I ran LDA calculations in Quantum ESPRESSO for 15 crystals that contain iron, and the table gives their Fermi velocity, density of states near the Fermi level and net spin moment per atom. The crystal structures used here had been relaxed beforehand with PBE.

| crystal | structure | mean Fermi velocity (×10⁵ m/s) | DOS within 0.2 eV of the Fermi level (states/eV per atom) | net moment per atom (μB) |
|---|---|---|---|---|
| FeSe | NiAs type | 1.2 | 1.43 | 0.000 |
| AlFe | CsCl type | 3.1 | 1.12 | 0.344 |
| CrFeAs2 | P-3m1 | 3.1 | 0.71 | 0.621 |
| FeN | NiAs type | 3.5 | 0.62 | 0.843 |
| ZnFeNi2 | Pmmm | 3.5 | 0.72 | 0.884 |
| AlFePN | P3m1 | 2.6 | 0.81 | 0.899 |
| FePd3 | Cu3Au type | 2.8 | 0.99 | 1.075 |
| Fe3Si | Fm-3m | 2.4 | 0.81 | 1.223 |
| FeNi2 | I4/mmm | 3.4 | 0.89 | 1.275 |
| FeCoPd | P3m1 | 2.3 | 1.25 | 1.594 |
| FeNi | R-3m | 3.4 | 0.93 | 1.607 |
| Fe3Sn | Fm-3m | 3.3 | 0.90 | 1.619 |
| FeCoPd | I4mm | 2.8 | 0.92 | 1.624 |
| FeCo2 | I4/mmm | 3.7 | 0.82 | 1.913 |
| Fe2Pd | P-3m1 | 2.4 | 1.24 | 1.961 |

- Knowing the net spin moment per atom of a crystal in this set says little about its density of states near the Fermi level.
- The net spin moment per atom is largest for Fe2Pd (1.961 μB) and smallest for FeSe (0.000 μB).
- The mean net spin moment per atom is 1.710 μB for the 3 crystals that contain cobalt and 1.029 μB for all other crystals in the table.
- A pair with almost equal net spin moment per atom is FeCoPd (P3m1) and FeCoPd (I4mm), at 1.594 μB and 1.624 μB. Their density of states near the Fermi level differs clearly, at 1.25 states/eV per atom and 0.92 states/eV per atom.